We calculate the net spin moments per atom of 18 crystals that contain platinum with AM05, using SIESTA, and collect the results below. Before these runs, PBEsol relaxes each crystal structure. The formula alone sets the mean atomic mass, so this column is not a calculated result.

| crystal | net moment per atom (μB) | mean atomic mass (u) |
|---|---|---|
| Fe7NiPt8 (Cmmm) | 1.473 | 126 |
| FeNi2Pt (Pmm2) | 1.174 | 92 |
| Fe2Ni4PdPt (Pmm2) | 1.167 | 81 |
| MnCo3Pd2Pt2 (Pmmm) | 1.085 | 104 |
| Fe2Ni4PdPt (Pm) | 1.158 | 81 |
| FePt (R-3m) | 1.568 | 125 |
| FeNiPdPt (Pmm2) | 1.131 | 104 |
| FeCo4Pt3 (I4/mmm) | 1.347 | 110 |
| Fe3Ni2Pt (Cmmm) | 1.608 | 80 |
| MnFe7Pt8 (Cmmm) | 1.644 | 125 |
| Fe13Pt3 (P4/mmm) | 2.258 | 82 |
| Fe8Ni3Pt (P-3m1) | 1.918 | 68 |
| MnFeNi5Pt (Immm) | 1.189 | 75 |
| CoPtRu6Si8 (Pm) | 0.029 | 68 |
| NiPt (WC type) | 0.531 | 127 |
| MnCoNi5Pt (Immm) | 1.070 | 75 |
| MnNi5PtRu (Immm) | 0.906 | 81 |
| Fe7CoPt8 (Cmmm) | 1.556 | 126 |

Fe13Pt3 has the largest net spin moment per atom in the table, at 2.258 μB, and CoPtRu6Si8 the smallest, at 0.029 μB. We see no clear trend linking the mean atomic mass to the net spin moment per atom in these data. The mean atomic mass hardly separates NiPt (127 u) from Fe7CoPt8 (126 u), while the net spin moment per atom does: 0.531 μB against 1.556 μB.